**Calculated mean nearest-neighbour distance, bulk modulus and longitudinal speed of sound for crystals of two elements**

For 6 crystals of two elements, the mean nearest-neighbour distance, bulk modulus and longitudinal speed of sound were calculated with PW91 in Quantum ESPRESSO and collected in the table below.

| crystal | mean nearest-neighbour distance (Å) | bulk modulus (GPa) | longitudinal speed of sound (km/s) |
|---|---|---|---|
| LaIn3 (Cu3Au type) | 3.391 | 50 | 3.5 |
| ZrN (rock salt) | 2.297 | 252 | 7.9 |
| YIn3 (Cu3Au type) | 3.291 | 54 | 3.5 |
| HfN (rock salt) | 2.271 | 271 | 5.9 |
| YBi (rock salt) | 3.164 | 55 | 3.5 |
| YS (rock salt) | 2.765 | 95 | 5.7 |

Crystals with a higher longitudinal speed of sound tended to have a smaller mean nearest-neighbour distance. An exception was ZrN: its longitudinal speed of sound of 7.9 km/s was higher than the 5.9 km/s of HfN, yet its mean nearest-neighbour distance, 2.297 Å, was larger than that of HfN, 2.271 Å. For the 3 crystals that contain yttrium, the mean longitudinal speed of sound came to 4.2 km/s. The remaining crystals averaged 5.8 km/s.